**Change in volume per atom and distance to the site's neighbours for a set of point defects in crystals that contain zirconium**

Below are change in volume per atom and distance to the site's neighbours for 11 point defects in crystals that contain zirconium, as obtained from calculations with MACE-MPA-0 in MACE 0.3.16.

```
crystal     crystal structure                      defect  change in volume (%)  mean distance to neighbours (Å)
Zr2HfTiO8               I-42m   Y-doped, cell of 24 atoms                  2.89                            2.288
ZrHf4CN4                  R3m                      25% As                 12.22                            2.743
ZrHf2TiN4                Pmmm                       25% C                  1.07                            2.235
ZrTi3O8                  P2/m   N-doped, cell of 24 atoms                  1.12                            2.016
Sr2ZrTiO6                I4/m                     8.33% F                  1.07                            2.219
Zr3HfNb2N6              P-6m2                    16.7% Sn                  4.41                            2.822
ZrTa3C4                  C2/m                     16.7% W                 -0.74                            2.242
Zr4O                    Pm-3m   S-doped, cell of 35 atoms                  2.92                            2.471
ZrHfTi2N4                Pmmm  Nb-doped, cell of 32 atoms                 -0.81                            2.235
Zr2N                 P4_2/mnm   S-doped, cell of 24 atoms                  3.70                            2.455
ZrHfN2                  P-6m2                    12.5% Se                  8.30                            2.534
```

Of all entries, Zr3HfNb2N6 with 16.7% Sn shows the largest distance to the site's neighbours (2.822 Å) and N-doped ZrTi3O8 the smallest (2.016 Å). Distance to the site's neighbours and change in volume per atom tend to move together here. Crystals with a larger distance to the site's neighbours mostly show a larger change in volume per atom.

ZrTa3C4 with 16.7% W and N-doped ZrTi3O8 do not follow this tendency. ZrTa3C4 with 16.7% W has the larger distance to the site's neighbours (2.242 Å against 2.016 Å), but its change in volume per atom is smaller (-0.74 % against 1.12 %). The mean distance to the site's neighbours is 2.199 Å among the 5 crystals that contain titanium and 2.545 Å among the rest.